# Calculated density, mean nearest-neighbour distance, effective electron mass and effective hole mass of crystals of space group F-43m

The table below lists the density, mean nearest-neighbour distance, effective electron mass and effective hole mass of 7 crystals of space group F-43m, calculated with LDA in SIESTA 5.4.2.

| crystal | density (g/cm³) | mean nearest-neighbour distance (Å) | electron mass (mₑ) | hole mass (mₑ) |
|---|---|---|---|---|
| Mg4HfSiO8 | 5.0 | 1.860 | 0.387 | 2.47 |
| KBaZrNbO6 | 5.7 | 2.170 | 0.455 | 1.32 |
| Ag8S3O | 6.0 | 2.183 | 0.387 | 0.48 |
| BaCaScTaO6 | 6.4 | 2.146 | 0.513 | 1.21 |
| Ag8SO3 | 7.0 | 2.051 | 0.457 | 0.43 |
| MgTiGaIr | 9.6 | 2.657 | 0.843 | 0.70 |
| TiZnGaIr | 11.2 | 2.622 | 1.706 | 0.51 |

Among these crystals, TiZnGaIr has the highest density, at 11.2 g/cm³, and Mg4HfSiO8 the lowest, at 5.0 g/cm³. As a rule, though with some exceptions, the crystals with the larger effective electron masses also have the higher densities. For KBaZrNbO6 (effective electron mass 0.455 mₑ, density 5.7 g/cm³) and Ag8S3O (effective electron mass 0.387 mₑ, density 6.0 g/cm³), the tendency fails: the larger effective electron mass belongs to KBaZrNbO6, yet its density is lower.